**Mean nearest-neighbour distance and surface energy across a set of films that contain zinc**

We start from 13 films that contain zinc. For each of them the table gives the mean nearest-neighbour distance and surface energy, calculated at the r2SCAN+D4 level with the unnamed plane-wave code.

| crystal | crystal structure | film | mean nearest-neighbour distance (Å) | surface energy (J/m²) |
|---|---|---|---|---|
| MgZn4O5(100) | C2/m | 4.3 Å | 1.87 | 2.39 |
| SrZnO2(010) | Pnma | 6.6 Å | 2.04 | 1.21 |
| Mg3ZnO4(110) | P4/mmm | 10.6 Å | 2.09 | 1.15 |
| Zn2GaNO2(100) | Cmc2_1 | 14.4 Å | 1.91 | 1.14 |
| MgZnO2(110) | P4/mmm | 12.7 Å | 2.11 | 1.10 |
| ZnCdO2(110) | P4/mmm | 9.0 Å | 2.16 | 0.74 |
| ZnBe3TeSe2S(010) | Cm | 7.6 Å | 2.16 | 0.70 |
| Zn2Cd2SeS3(11-20) | R3m | 6.0 Å | 2.37 | 0.57 |
| ZnHgO2(11-20) | P3m1 | 6.8 Å | 1.93 | 0.56 |
| Mg2Zn3Te5(010) | R3m | 6.6 Å | 2.63 | 0.41 |
| ZnTe(110) | zinc blende | 8.7 Å | 2.59 | 0.40 |
| ZnHgSe2(100) | Pna2_1 | 14.3 Å | 2.46 | 0.35 |
| ZnSb2(001) | Pa-3 | 16.4 Å | 2.70 | 0.29 |

Crystals with a higher surface energy mostly have a smaller mean nearest-neighbour distance, although this is a tendency rather than a strict rule. A counterexample is found in MgZnO2(110) and ZnHgO2(11-20): 1.10 J/m² against 0.56 J/m² in surface energy, so MgZnO2(110) has the higher surface energy, but 2.11 Å against 1.93 Å in mean nearest-neighbour distance, so its mean nearest-neighbour distance is larger.

The surface energy ranges from 0.29 J/m² for ZnSb2(001) to 2.39 J/m² for MgZn4O5(100). The 7 crystals that contain oxygen have a mean surface energy of 1.18 J/m², the others one of 0.45 J/m².